### Screening films that contain oxygen by band gap, ionisation energy and electron affinity

This screening covered 11 films that contain oxygen. Their band gap, ionisation energy and electron affinity were computed with HSE06@PBE in GPAW and are collected in the table. Before these calculations, all structures were relaxed with a different method, PBE.

```
crystal        crystal structure    film  band gap (eV)  ionisation energy (eV)  electron affinity (eV)
Li2O(111)           antifluorite   5.3 Å          4.242                    5.22                    0.98
CaO(001)               rock salt  19.4 Å          4.333                    5.34                    1.01
ZrHfO4(100)                 Pmmn   3.6 Å          5.531                    7.41                    1.88
Mg3ZnO4(100)              I4/mmm   4.3 Å          3.903                    6.30                    2.40
SrMoO4(001)               I4_1/a  12.2 Å          5.473                    8.39                    2.92
MgZnO2(11-20)              P-6m2   5.3 Å          2.930                    6.30                    3.37
Al2O3(11-20)                R-3c   4.8 Å          4.657                    8.04                    3.38
NaNO2(010)                  Imm2   8.2 Å          3.742                    7.49                    3.75
ZnWO4(001)                  P2/c   7.5 Å          4.556                    8.80                    4.25
MgZn2O3(010)                Imm2  14.7 Å          3.240                    7.62                    4.38
SnSiO4(010)                 Cmmm  13.0 Å          3.069                    8.62                    5.55
```

Crystals with a higher ionisation energy tend to have a larger electron affinity as well, though not without exceptions. Compare SrMoO4(001) and NaNO2(010). The ionisation energy of SrMoO4(001) (8.39 eV) is higher than that of NaNO2(010) (7.49 eV), but the electron affinity of SrMoO4(001) (2.92 eV) is smaller than that of NaNO2(010) (3.75 eV).

With almost equal ionisation energy, 7.41 eV for ZrHfO4(100) and 7.49 eV for NaNO2(010), the two crystals still differ clearly in electron affinity: 1.88 eV and 3.75 eV. Li2O(111) and ZnWO4(001) mark the lower and upper limits of the ionisation energy, with 5.22 eV and 8.80 eV respectively.